## Calculated change in volume per atom and density of states near the Fermi level of point defects in crystals that contain titanium

The following table contains 6 point defects in crystals that contain titanium. For each, the change in volume per atom and density of states near the Fermi level were computed with optPBE-vdW in VASP 6.6.1.

```
crystal,crystal structure,defect,change in volume (%),DOS within 0.4 eV of the Fermi level (states/eV per atom)
Ti3In,P6_3/mmc,"Zn-doped, cell of 24 atoms",-1.5,1.343
Ti,hcp,"Al-doped, cell of 36 atoms",-0.3,1.299
TiPd2,I4/mmm,"Ni-doped, cell of 27 atoms",-1.0,0.680
TiAl3,Cu3Au type,"Zr-doped, cell of 32 atoms",1.3,0.549
Ti2GaN,P6_3/mmc,25% C,1.4,0.453
Ti2In5,P4/mbm,"Mg-doped, cell of 28 atoms",0.0,0.748
```

The largest change in volume per atom in the table belongs to Ti2GaN with 25% C (1.4 %), the smallest to Zn-doped Ti3In (−1.5 %). A larger change in volume per atom mostly goes together with a lower density of states near the Fermi level in this table. One departure from the trend concerns Al-doped Ti and Ni-doped TiPd2. With a change in volume per atom of −0.3 %, Al-doped Ti lies above Ni-doped TiPd2 at −1.0 %, but its density of states near the Fermi level, 1.299 states/eV per atom, is higher than that of Ni-doped TiPd2, 0.680 states/eV per atom.